For 8 sheets that contain tellurium we calculated the electron affinity, mean nearest-neighbour distance and ionisation energy with vdW-DF-cx, running SIESTA 5.4.2, and the results are summarised below.

```
crystal                     form  electron affinity (eV)  mean nearest-neighbour distance (Å)  ionisation energy (eV)
GeSnSb4Te8          single layer                   4.122                                 3.03                    4.75
InTe                single layer                   3.760                                 2.83                    5.42
GaTe                single layer                   3.666                                 2.58                    5.25
GeBi2Te4            single layer                   4.132                                 3.04                    5.21
MoTeSe                  2 layers                   3.555                                 2.62                    4.23
Bi2TeSe2    parallel, Se over Se                   4.822                                 2.97                    5.78
MoTe2                   2 layers                   3.945                                 2.74                    4.90
MnBi2Te4                2 layers                   4.055                                 3.00                    4.77
```

GeBi2Te4 has the largest mean nearest-neighbour distance in the table (3.04 Å), and GaTe the smallest mean nearest-neighbour distance (2.58 Å). Crystals with a larger electron affinity tend to have a larger mean nearest-neighbour distance as well. The tendency does not hold for Bi2TeSe2 against GeSnSb4Te8: the electron affinity is larger for Bi2TeSe2 (4.822 eV against 4.122 eV), whereas its mean nearest-neighbour distance is smaller (2.97 Å against 3.03 Å).